Each row of the table is one of 6 crystals that contain gallium, and the columns give its maximum zone-centre phonon frequency without LO shift, minimum direct gap and minimum optical phonon frequency. The numbers were calculated in CP2K with revPBE+D3(BJ).

| crystal | structure | max. phonon at Γ, no LO shift (cm⁻¹) | minimum direct gap (eV) | min. optical phonon at Γ (cm⁻¹) |
|---|---|---|---|---|
| GaN | wurtzite | 681.8 | 1.873 | 169 |
| GaInSe2 | P-6m2 | 297.5 | 0.541 | 19 |
| AlGaIn2O6 | P-6m2 | 730.2 | 2.040 | 90 |
| LuAl2GaO6 | R3 | 703.8 | 4.035 | 148 |
| Ga2S3 | R-3c | 388.2 | 0.936 | 101 |
| Al2GaInO6 | R3 | 697.2 | 3.289 | 157 |

LuAl2GaO6 has the largest minimum direct gap in the table, at 4.035 eV. The smallest minimum direct gap belongs to GaInSe2, at 0.541 eV. As a rule, the minimum direct gap is larger where the maximum zone-centre phonon frequency without LO shift is higher. This is a tendency, not a strict law. AlGaIn2O6 and LuAl2GaO6 are an example where the tendency fails: the maximum zone-centre phonon frequency without LO shift of AlGaIn2O6 is higher (730.2 cm⁻¹ against 703.8 cm⁻¹), and still its minimum direct gap, 2.040 eV, is smaller than the 4.035 eV found for LuAl2GaO6. The 3 crystals that contain oxygen have a mean minimum direct gap of 3.121 eV. The others have a mean of 1.117 eV.

Some of the crystals listed exist only on paper. Calculations like these do not show which of them can be made.